## Calculated minimum direct gap, surface energy and mean nearest-neighbour distance across films that contain oxygen

The table lists the minimum direct gap, surface energy and mean nearest-neighbour distance of 13 films that contain oxygen, which we calculate with PBE in VASP.

```
crystal,crystal structure,film,minimum direct gap (eV),surface energy (J/m²),mean nearest-neighbour distance (Å)
Li2CO3(001),C2/c,5.8 Å,5.1,0.2,1.492
SiO2(100),P4_12_12,5.1 Å,5.7,0.7,1.637
Al2O3(11-20),R-3,7.3 Å,3.5,1.6,1.812
Ga2O3(10-11),R-3c,4.2 Å,2.3,1.2,1.820
TaNbO5(010),P2_1/m,7.7 Å,2.9,0.6,1.868
GeSnO4(100),Cmmm,16.3 Å,0.6,1.0,1.935
MgO(110),zinc blende,9.8 Å,3.0,1.3,1.946
ZnCdO2(11-20),R3m,5.1 Å,1.1,0.7,1.972
Zn2CdO3(11-20),P3m1,8.4 Å,0.9,0.7,1.982
Mg2ZnCdO4(11-20),R3m,7.8 Å,1.3,1.3,1.983
MgZnO2(11-20),R-3m,9.1 Å,1.1,1.7,2.053
Mg2Zn3O5(100),C2/m,13.6 Å,1.8,0.9,2.084
KLaPdO3(100),C2/m,19.6 Å,0.7,0.5,2.229
```

Where the mean nearest-neighbour distance is larger, the minimum direct gap is usually smaller. Mg2Zn3O5(100) and GeSnO4(100) run against this tendency: Mg2Zn3O5(100) has the larger mean nearest-neighbour distance of the two (2.084 Å against 1.935 Å), yet its minimum direct gap, 1.8 eV, is larger than that of GeSnO4(100), 0.6 eV.

A mean nearest-neighbour distance of 1.935 Å for GeSnO4(100) and 1.946 Å for MgO(110) puts the two close together, but the minimum direct gap sets them apart: 0.6 eV against 3.0 eV. Averaged over the 5 crystals that contain zinc, the minimum direct gap comes to 1.2 eV, against 3.0 eV for the rest. SiO2(100) shows the largest minimum direct gap in the table (5.7 eV), while GeSnO4(100) shows the smallest (0.6 eV).